### Computed values: minimum direct gaps of crystals that contain titanium

In this example, PySCF and PW91 were used to calculate the minimum direct gaps for 9 crystals that contain titanium, and the results are collected in the table below. One detail to keep in mind is that the crystal structures were relaxed with PBEsol before these calculations were made. Unlike the other columns, the mean atomic mass comes from the formula alone, not from the calculations.

```
crystal,structure,mean atomic mass (u),minimum direct gap (eV)
ZrTiPb2O6,R3m,64.95,2.688
BaTiO3,Amm2,46.64,2.514
SrCaTi2O6,P4mm,31.94,2.455
SrTi2PbO6,P4mm,48.65,2.360
Ba2TiSnO6,P4/mmm,53.72,2.078
TiSnPb2O6,Pmm2,67.70,2.008
TiPtGe,half-Heusler,105.19,1.837
HfTi2Pb3O9,P4/mmm,69.32,1.620
TiNiSn,half-Heusler,75.09,1.180
```

As a general pattern, the minimum direct gap tends to be smaller where the mean atomic mass is higher. Some crystals may not follow it. Looking closely, ZrTiPb2O6 and SrCaTi2O6 do not fit the pattern. The mean atomic mass is 64.95 u for ZrTiPb2O6 and 31.94 u for SrCaTi2O6, while the minimum direct gap is 2.688 eV for ZrTiPb2O6 and 2.455 eV for SrCaTi2O6, so the minimum direct gap of ZrTiPb2O6 is larger. Looking down the column, ZrTiPb2O6 has the largest minimum direct gap in the table (2.688 eV), while TiNiSn has the smallest (1.180 eV).